The table below lists the surface energy and density of states near the Fermi level of 6 films that contain palladium. I calculated all values with PBE in Quantum ESPRESSO 7.5.

\begin{tabular}{lrrrr}
\hline
crystal & crystal structure & film & surface energy (J/m²) & DOS within 0.2 eV of the Fermi level (states/eV per atom) \\
\hline
Ti2Pd(110) & I4/mmm & 8.8 Å & 1.937 & 1.398 \\
Co2Pd(10-10) & CdI2 type & 4.6 Å & 1.902 & 1.012 \\
CaPd2Ge2(100) & I4/mmm & 6.5 Å & 0.953 & 0.592 \\
PdBi(11-20) & NiAs type & 13.0 Å & 0.668 & 0.571 \\
PdPt3Bi8(0001) & R-3 & 11.7 Å & 0.751 & 0.542 \\
LiPd2Sb(110) & Heusler & 4.5 Å & 0.654 & 0.490 \\
\hline
\end{tabular}

No crystal in the table has a density of states near the Fermi level above that of Ti2Pd(110) (1.398 states/eV per atom) or below that of LiPd2Sb(110) (0.490 states/eV per atom). I see a tendency for surface energy and density of states near the Fermi level to go up together, with some exceptions.

Compare PdPt3Bi8(0001) with PdBi(11-20): with surface energy values of 0.751 J/m² and 0.668 J/m², the surface energy of PdPt3Bi8(0001) is higher. Its density of states near the Fermi level, however, is lower, at 0.542 states/eV per atom against 0.571 states/eV per atom. A similar surface energy does not guarantee a similar density of states near the Fermi level. For Ti2Pd(110) I get 1.937 J/m² and 1.398 states/eV per atom, for Co2Pd(10-10) 1.902 J/m² and 1.012 states/eV per atom.